Below are 7 crystals that contain titanium with their maximum atomic spin moment and formation energy, each calculated with PBE+D3(BJ) using GPAW 26.7.0.

```
crystal      structure  max. spin moment of an atom (μB)  formation energy (eV/atom)
TiPt4Te5Se5       P3m1                             0.201                     −0.4541
Ti2VSe2S4         P3m1                             0.981                     −1.1597
HfTiVTe6          P3m1                             1.269                     −0.5941
TiWTe2S2         P-6m2                             0.182                     −0.6691
TiVI6            P-31m                             2.055                     −0.9775
Ti2IBr2Cl3          Pm                             0.107                     −1.5314
TiReS4           P-3m1                             0.355                     −0.8486
```

The highest formation energy belongs to TiPt4Te5Se5, the lowest to Ti2IBr2Cl3. Across these entries, maximum atomic spin moment and formation energy vary without a clear connection.